**Effective electron mass and minimum direct gap across crystals that contain oxygen**

The rows hold 17 crystals that contain oxygen. Their effective electron mass and minimum direct gap are calculated values, obtained with LAK in VASP. Before these calculations, each structure was relaxed with PBEsol. Mean atomic masses follow from the formulas. They are not results of the calculations. A calculation like this says nothing about synthesis. Some of these crystals exist only on paper.

| crystal | structure | electron mass (mₑ) | mean atomic mass (u) | minimum direct gap (eV) |
|---|---|---|---|---|
| Ta2BiPTe4O4 | Cm | 0.358 | 98.02 | 0.52 |
| BaZrPb2O7 | Imma | 0.300 | 68.63 | 1.01 |
| AlInO3 | I4/mcm | 0.258 | 37.96 | 1.56 |
| InAgGe2O6 | R-3 | 0.317 | 46.39 | 1.60 |
| CdSnO3 | R3c | 0.204 | 55.82 | 1.75 |
| Sr2TiPbO6 | I4/m | 0.394 | 52.63 | 2.32 |
| Cs6Cl4O | R-3c | 0.436 | 86.84 | 2.34 |
| ScAuO2 | P6_3/mmc | 0.646 | 68.48 | 2.51 |
| SrSc2TiO6 | R32 | 1.177 | 32.14 | 2.64 |
| NiCO3 | R-3c | 3.681 | 23.74 | 3.38 |
| Ca2GeO4 | P6_3mc | 0.443 | 30.97 | 3.45 |
| BaSrZr2O6 | Fm-3m | 0.521 | 50.34 | 3.99 |
| YAlO3 | cubic perovskite | 0.477 | 32.78 | 4.15 |
| ZrHfSn2O8 | P-4m2 | 0.448 | 52.93 | 4.18 |
| BaZr2PbO6 | Pmm2 | 0.711 | 62.30 | 4.29 |
| Sr2ZrSnO6 | I4/m | 0.550 | 48.12 | 5.07 |
| HfO2 | Pca2_1 | 2.071 | 70.16 | 5.34 |

The minimum direct gap of HfO2 is the largest here, at 5.34 eV. That of Ta2BiPTe4O4 is the smallest, at 0.52 eV. Sort the rows by minimum direct gap, and the effective electron mass mostly rises along with it. ZrHfSn2O8 breaks the tendency. With 4.18 eV, its minimum direct gap is larger than the 2.64 eV of SrSc2TiO6. Its effective electron mass of 0.448 mₑ is smaller than the 1.177 mₑ of SrSc2TiO6.